Static permittivity and electronic permittivity in crystals that contain carbon

Calculations with PBE in VASP give the static permittivity and electronic permittivity shown here. The set holds 12 crystals that contain carbon. The formula fixes the mean atomic mass. It is not an output of the calculations.

| crystal | structure | static relative permittivity | mean atomic mass (u) | electronic relative permittivity |
|---|---|---|---|---|
| HfSiC2 | P3m1 | 17.7 | 57.65 | 11.63 |
| LiBC | P6_3/mmc | 17.1 | 9.92 | 11.70 |
| Si2SnC3 | P3m1 | 11.6 | 35.15 | 7.91 |
| Si5GeC6 | P3m1 | 10.6 | 23.76 | 7.25 |
| SiC | wurtzite | 10.6 | 20.05 | 7.08 |
| AlAuC2N4 | C2/m | 8.4 | 38.00 | 4.85 |
| CaCO3 | Ama2 | 8.4 | 20.02 | 2.72 |
| BaCSNCl | P2_1/m | 8.1 | 46.17 | 3.32 |
| NaLi2C3N3O3 | Cm | 7.9 | 13.58 | 2.34 |
| SiC7 | P-43m | 7.1 | 14.02 | 6.51 |
| SiGeC4N8 | P-43m | 4.9 | 18.63 | 2.51 |
| SiC2N4 | Pn-3m | 4.6 | 15.45 | 2.59 |

The highest electronic permittivity belongs to LiBC (11.70). The lowest electronic permittivity belongs to NaLi2C3N3O3 (2.34). Crystals with a higher electronic permittivity mostly have a higher static permittivity as well. The trend is not strict. One exception is SiC7 compared with CaCO3. The electronic permittivity of SiC7 is higher (6.51 against 2.72). Its static permittivity, 7.1, is still lower than the 8.4 of CaCO3. Another case goes against the trend. Compare SiC2N4 with NaLi2C3N3O3. For electronic permittivity, SiC2N4 leads with 2.59, while NaLi2C3N3O3 has 2.34. For static permittivity, the order does not follow: SiC2N4 has 4.6, NaLi2C3N3O3 has 7.9, so the value for SiC2N4 is lower. Group the crystals by whether they contain nitrogen. There are 5 that do, with a mean electronic permittivity of 3.12. The others have a mean of 7.83.